Calculations with CHGNet 0.3.0 in the chgnet package gave the mean nearest-neighbour distance and density of the 8 crystals that contain oxygen in this table.

| crystal | mean nearest-neighbour distance (Å) | density (g/cm³) |
|---|---|---|
| AlRuBi2O6 (P4/mmm) | 2.069 | 8.96 |
| MnBiO3 (R3m) | 2.038 | 7.96 |
| BaNb2PbO6 (P4mm) | 2.201 | 7.33 |
| LaTi2CuO6 (P4/mmm) | 2.095 | 5.52 |
| KLaZr2O6 (P4/mmm) | 2.250 | 5.20 |
| SiGeO4 (I4_1md) | 1.802 | 5.15 |
| Sr2ZrTiO6 (P4mm) | 2.127 | 4.99 |
| KSrCO3F (P-6m2) | 1.851 | 2.94 |

Across this table, mean nearest-neighbour distance and density vary without a clear connection. The largest mean nearest-neighbour distance belongs to KLaZr2O6, at 2.250 Å, and the smallest mean nearest-neighbour distance to SiGeO4, at 1.802 Å.